Density, mean nearest-neighbour distance and band gap of crystals that contain antimony

The table lists density, mean nearest-neighbour distance and band gap for 14 crystals that contain antimony, calculated with r2SCAN+D3(BJ) in VASP. The mean atomic mass is given by the formula rather than calculated.

\begin{tabular}{lrrrr}
\hline
crystal & mean atomic mass (u) & density (g/cm³) & mean nearest-neighbour distance (Å) & band gap (eV) \\
\hline
ScSb3Te2Se4 (Cm) & 98.13 & 5.79 & 2.798 & 0.751 \\
SbTeI (P3m1) & 125.42 & 5.71 & 3.055 & 1.031 \\
Sb2Te3 (P-3m1) & 125.26 & 6.24 & 3.027 & 0.376 \\
In3SbP2 (P3m1) & 88.03 & 5.16 & 2.587 & 0.000 \\
InAuSb2 (P3m1) & 138.83 & 7.41 & 2.698 & 0.000 \\
Al3InSb4 (P-43m) & 85.35 & 4.66 & 2.689 & 1.201 \\
B2SbAs (P-4m2) & 54.58 & 5.78 & 2.139 & 0.944 \\
In2BiSbTe6 (Pm) & 132.60 & 6.74 & 2.969 & 0.212 \\
Bi3SbSe4S2 (Cm) & 112.87 & 6.80 & 2.801 & 0.542 \\
AlSb (R-3m) & 74.37 & 5.33 & 2.793 & 0.000 \\
Sb4TeSe (P-3m1) & 115.60 & 6.53 & 2.924 & 0.000 \\
AlGaInSb3 (P3m1) & 96.13 & 5.20 & 2.677 & 0.248 \\
Sb4SeS (P-3m1) & 99.68 & 6.09 & 2.836 & 0.000 \\
InSbTe2Se (R3m) & 114.15 & 6.30 & 2.921 & 0.363 \\
\hline
\end{tabular}

- Crystals with a higher mean atomic mass tend to have a larger mean nearest-neighbour distance.
- Not every pair fits. Although the mean atomic mass of InAuSb2 is higher than that of InSbTe2Se (138.83 u, 114.15 u), its mean nearest-neighbour distance, 2.698 Å, is smaller than the 2.921 Å of InSbTe2Se.
- Likewise, AlGaInSb3 has a higher mean atomic mass than AlSb (96.13 u vs. 74.37 u), while its mean nearest-neighbour distance is smaller (2.677 Å vs. 2.793 Å).